Listed below are 13 crystals of space group C2/m that contain nitrogen together with their lattice parameters b. These values were obtained from PBEsol calculations in CP2K. The mean atomic mass is not a calculated result. It follows directly from the chemical formula.

| crystal | b (Å) | mean atomic mass (u) |
|---|---|---|
| Sc2GaN3 | 3.126 | 33.6 |
| Sc2InN3 | 3.227 | 41.1 |
| Ta6CN2 | 3.084 | 125.1 |
| Y2Sc3N5 | 4.665 | 38.3 |
| Nb2VN3 | 2.917 | 46.5 |
| ZrTaNb4N6 | 3.124 | 60.7 |
| Hf8C3N3 | 4.534 | 107.6 |
| Hf6Al2CN | 3.310 | 115.1 |
| Sc2AlN3 | 3.076 | 26.5 |
| Sc3In2N5 | 4.559 | 43.5 |
| ZrTa2Nb3N6 | 3.117 | 68.0 |
| TaNO | 3.844 | 70.3 |
| Sc3Al2N5 | 4.381 | 25.9 |

Within this set of crystals, the mean atomic mass shows no evident dependence on the lattice parameter b. At 4.665 Å, the lattice parameter b of Y2Sc3N5 is the largest in this set. That of Nb2VN3, at 2.917 Å, is the smallest. Despite closely similar values of lattice parameter b (3.084 Å for Ta6CN2, 3.076 Å for Sc2AlN3), the mean atomic mass is 125.1 u for Ta6CN2 and 26.5 u for Sc2AlN3. Substituting one element by its heavier group neighbours increases the lattice parameter b step by step (Sc2AlN3 3.076 Å, Sc2GaN3 3.126 Å, Sc2InN3 3.227 Å).